**Calculated volume per atom, density and formation energy of crystals with the fluorite structure**

For this numerical experiment the volume per atom, density and formation energy of 13 crystals with the fluorite structure were calculated with SevenNet-l3i5, using SevenNet, and the results are collected in the following table. The mean atomic mass in the table is not a result of the calculations but follows directly from the chemical formula.

```
crystal  mean atomic mass (u)  volume per atom (Å³)  density (g/cm³)  formation energy (eV/atom)
SrCl2                   52.84                29.135              3.0                       -2.53
CO2                     14.67                 7.368              3.3                        2.07
TiH2                    16.63                 7.220              3.8                       -0.49
NbAl2                   48.96                20.883              3.9                        0.47
SrF2                    41.87                16.784              4.1                       -3.99
SiO2                    20.03                 8.019              4.1                       -1.53
SnF2                    52.24                17.052              5.1                       -2.25
ZrH2                    31.08                 9.339              5.5                       -0.53
TaAl2                   78.30                20.570              6.3                        0.61
AlMo2                   72.96                18.439              6.6                        0.65
HfCl2                   83.13                20.743              6.7                       -0.75
HfS2                    80.87                20.173              6.7                       -1.31
HfH2                    60.17                 8.819             11.3                       -0.46
```

Of all the crystals listed, SrCl2 shows the largest volume per atom (29.135 Å³) and TiH2 the smallest (7.220 Å³). The volume per atom and the mean atomic mass broadly rise together: crystals whose volume per atom is larger usually also have a higher mean atomic mass. Not all crystals follow the trend, as SrCl2 and HfS2 show. The volume per atom is larger for SrCl2 (29.135 Å³ versus 20.173 Å³), but the mean atomic mass of SrCl2, 52.84 u, is lower than that of HfS2, 80.87 u. The volume per atom shows no uniform direction along TiH2 7.220 Å³, ZrH2 9.339 Å³, HfH2 8.819 Å³, even though only one element descends through its group in this series. For the 3 crystals that contain hydrogen, the mean volume per atom is 8.459 Å³, and for all other crystals in the table it is 17.917 Å³. For NbAl2 the volume per atom is 20.883 Å³ and for TaAl2 it is 20.570 Å³, so the two hardly differ, yet the mean atomic mass amounts to 48.96 u in the first case and 78.30 u in the second.